Minimum optical phonon frequency and lattice parameter a of crystals of space group Imm2 that contain arsenic

The table below lists the minimum optical phonon frequency and lattice parameter a of 13 crystals of space group Imm2 that contain arsenic, all calculated with MACE-MPA-0+D3(BJ) in MACE 0.3.16.

| crystal | min. optical phonon at Γ (cm⁻¹) | a (Å) |
|---|---|---|
| In5SbAs2P2 | 35.72 | 4.31 |
| In5Sb2As2P | 36.00 | 4.42 |
| Al3In2As4P | 50.72 | 4.08 |
| Al2InSbAs2 | 60.12 | 4.17 |
| Ga3SbAs2 | 61.27 | 4.11 |
| AlGa2SbAs2 | 62.73 | 4.11 |
| Al2GaB2As5 | 64.15 | 3.68 |
| Al3BiAs2 | 67.66 | 4.08 |
| Al4GaAs5 | 68.04 | 4.01 |
| Al2GaSbAs2 | 72.82 | 4.11 |
| Al3SbAs2 | 78.92 | 4.10 |
| Al2BSbAs2 | 93.11 | 3.86 |
| Al3As2P | 99.77 | 3.95 |

On the whole, the lattice parameter a is smaller where the minimum optical phonon frequency is higher. This is a tendency, not a strict law. Al3SbAs2 is an exception: its minimum optical phonon frequency is higher than that of Al2GaB2As5 (78.92 cm⁻¹ against 64.15 cm⁻¹), yet its lattice parameter a is larger, 4.10 Å against 3.68 Å. The same kind of exception appears when Al2GaSbAs2 is set beside Al3In2As4P. Here Al2GaSbAs2 has the higher minimum optical phonon frequency (72.82 cm⁻¹, compared with 50.72 cm⁻¹), and yet its lattice parameter a is larger (4.11 Å, compared with 4.08 Å). The 4 crystals that contain indium have a mean minimum optical phonon frequency of 45.64 cm⁻¹, the others one of 74.27 cm⁻¹. Of all the crystals in the table, Al3As2P has the highest minimum optical phonon frequency, 99.77 cm⁻¹, and In5SbAs2P2 the lowest, 35.72 cm⁻¹.